Computed maximum shift of a host atom, defect formation energy and outward shift of the neighbours of gold vacancies

We calculate the maximum shift of a host atom, defect formation energy and outward shift of the neighbours of 7 gold vacancies with r2SCAN, using the unnamed plane-wave code, and collect the results in the table below.

| crystal | crystal structure | defect | max. shift of a host atom (Å) | defect formation energy (eV) | mean outward shift of neighbours (Å) |
|---|---|---|---|---|---|
| Au2SnS3 | Cc | Au vacancy (site 2 of 2), cell of 35 atoms | 1.011 | 1.1 | −0.716 |
| CuAuSn2 | P-6m2 | Au vacancy, cell of 31 atoms | 0.133 | 0.8 | −0.112 |
| BaAu5 | P6/mmm | Au vacancy (6-fold site), cell of 35 atoms | 0.126 | 0.6 | −0.058 |
| Ag2Au7 | P-31m | Au vacancy (next to 2 Ag and 10 Au), cell of 26 atoms | 0.080 | 0.6 | −0.057 |
| Cu5AuSn2 | Amm2 | Au vacancy, cell of 31 atoms | 0.237 | 0.4 | −0.090 |
| AgAu3 | R-3m | Au vacancy (site 4 of 4), cell of 31 atoms | 0.073 | 0.3 | −0.034 |
| Tl2Au | I4/mcm | Au vacancy, cell of 23 atoms | 0.088 | 0.2 | −0.085 |

Sorting by outward shift of the neighbours, we find that the maximum shift of a host atom mostly falls as the outward shift of the neighbours rises. A case that does not fit is the comparison of the Au vacancy in BaAu5 (outward shift of the neighbours −0.058 Å, maximum shift of a host atom 0.126 Å) with the Au vacancy in Tl2Au (outward shift of the neighbours −0.085 Å, maximum shift of a host atom 0.088 Å), where the larger outward shift of the neighbours is accompanied by a larger maximum shift of a host atom. The largest value of the maximum shift of a host atom belongs to the Au vacancy in Au2SnS3 (1.011 Å) and the smallest to the Au vacancy in AgAu3 (0.073 Å). Averaging over the 3 crystals that contain tin, we obtain a maximum shift of a host atom of 0.460 Å. The remaining crystals average 0.092 Å. The protocol considers neutral defects only and references their energies to the pure elements for the exchanged atoms.